## Crystals of four elements: net spin moment per atom and volume per atom

Values of net spin moment per atom and volume per atom were computed with PBEsol in VASP 6.6.1 for 11 crystals of four elements. They are listed below.

| crystal | structure | net moment per atom (μB) | volume per atom (Å³) |
|---|---|---|---|
| Zr2HfVS8 | C222 | 0.08 | 21.367 |
| HfTi2NbO8 | Imm2 | 0.05 | 11.210 |
| La2VCrO6 | R-3 | 0.50 | 11.630 |
| LiCoPO4 | I-4 | 0.43 | 11.800 |
| Cs2KCrF6 | Fm-3m | 0.30 | 17.875 |
| ZrTi2TaO8 | Cmm2 | 0.08 | 11.354 |
| La3YFe4O12 | Im-3m | 0.55 | 10.881 |
| ScInCo6N2 | P4/mmm | 0.53 | 10.860 |
| La2ScVO6 | P4/mmm | 0.19 | 12.294 |
| Fe2Ni2PdPt3 | Cmmm | 1.15 | 13.112 |
| MnHgTeSe | P3m1 | 1.25 | 29.097 |

No clear relation between the volume per atom and the net spin moment per atom can be seen in this table. Of the crystals in the table, 6 contain oxygen. Their mean volume per atom is 11.528 Å³, while that of the others is 18.462 Å³.